The following table summarises the substitution energy and distance to the site's neighbours of 14 germanium-doped crystals that contain oxygen, each calculated with MACE-MPA-0 as implemented in MACE 0.3.16.

| crystal | crystal structure | defect | substitution energy (eV) | mean distance to neighbours (Å) |
|---|---|---|---|---|
| LaBiTeO2 | I4mm | Ge-doped, cell of 25 atoms | 0.415 | 2.47 |
| ScGa2InO6 | R3 | Ge-doped, cell of 40 atoms | 5.033 | 1.98 |
| GaPbBO4 | Pnma | Ge-doped, cell of 28 atoms | 1.017 | 1.96 |
| ZnSnO3 | R-3 | Ge-doped, cell of 40 atoms | 0.019 | 1.96 |
| MgAl2O4 | spinel | Ge-doped, cell of 56 atoms | 4.781 | 1.95 |
| AlGaAg2O4 | P-3m1 | Ge-doped, cell of 32 atoms | 0.651 | 1.95 |
| AlGaO3 | R32 | Ge-doped, cell of 40 atoms | 4.205 | 1.94 |
| MgAlInO4 | R3m | Ge-doped, cell of 28 atoms | 4.589 | 1.92 |
| Si2N2O | Cmc2_1 | Ge-doped, cell of 30 atoms | 2.845 | 1.82 |
| GaInO3 | C2/m | Ge-doped, cell of 30 atoms | 0.904 | 1.81 |
| ScBO3 | R-3c | Ge-doped, cell of 40 atoms | 3.663 | 1.79 |
| CaLi2SiO4 | I-42m | Ge-doped, cell of 32 atoms | 3.506 | 1.77 |
| SnC3O8 | C2 | Ge-doped, cell of 24 atoms | −2.638 | 1.77 |
| AlSi2O6 | C222 | Ge-doped, cell of 36 atoms | 1.533 | 1.74 |

No clear trend links the substitution energy to the distance to the site's neighbours in this table. Among the crystals in the table, Ge-doped ScGa2InO6 has the highest substitution energy (5.033 eV) and Ge-doped SnC3O8 has the lowest substitution energy (−2.638 eV). We consider neutral defects only, and their energies are for atoms exchanged with the pure elements.